**Crystals of space group Cm that contain carbon, with calculated volume per atom and density**

Listed below are 13 crystals of space group Cm that contain carbon. For each, the volume per atom and density were calculated with PBEsol, using VASP 6.6.1.

```
crystal      volume per atom (Å³)  density (g/cm³)
Zr2HfMoC2N2                  12.1             8.75
Si7SnC4                      13.5             3.71
Ta3Nb3CN5                    10.5            11.90
Si3GeSnC3                    13.8             4.70
SiGeSnC3                     12.7             5.58
B4C                           7.2             2.56
SiC3                          8.4             3.17
Si2SnC3                      15.5             3.76
Zr2HfMoC4                    12.5             8.37
Hf2TaNb2CN4                  11.0            11.97
Si2GeC2                      12.2             4.15
Si5C3                        12.4             2.95
GeC                          12.1             5.81
```

The density varies without a clear pattern when the crystals are compared by volume per atom. All densities here are computed in the same way. The mean atomic mass in u is divided by the volume per atom in Å³. The factor 1.6605 converts the result to g/cm³. The volume per atom is almost equal for Zr2HfMoC4 (12.5 Å³) and Si5C3 (12.4 Å³). The density is 8.37 g/cm³ for Zr2HfMoC4 and 2.95 g/cm³ for Si5C3. Some crystals in this list exist only on paper. The calculations do not show whether they can be made.